The table collects PBE+D3(BJ) results from Quantum ESPRESSO 7.5 for the effective hole mass and minimum optical phonon frequency of 12 crystals of four elements.

```
crystal              hole mass (mₑ)  min. optical phonon at Γ (cm⁻¹)
InBiTeSe2 (R3m)                0.29                            45.04
AlGaSeS (P3m1)                 0.41                            22.51
Al2Se2BrCl (Pmm2)              0.47                            64.61
Sb2Te2ICl (P3m1)               0.56                            23.02
SrPbAsBr (Pmm2)                0.84                           −30.22
AgAsNF (R3m)                   0.92                            14.84
MgAl2Se2S2 (R-3m)              0.97                            41.68
LiSe2ClO2 (Imm2)               1.13                           −53.46
CaMgH4O4 (C2/m)                1.36                          −324.71
Na4SrSe2F2 (P4/mmm)            1.38                           −25.87
LiAsNF (R3m)                   1.46                            51.55
BiSbI3Cl3 (P3)                 1.66                            39.45
```

The minimum optical phonon frequency ranges from −324.71 cm⁻¹ for CaMgH4O4 to 64.61 cm⁻¹ for Al2Se2BrCl. Knowing the minimum optical phonon frequency of a crystal here says little about its effective hole mass.

The table lists imaginary phonon frequencies with a negative sign. Where one appears, the structure is not stable in this form.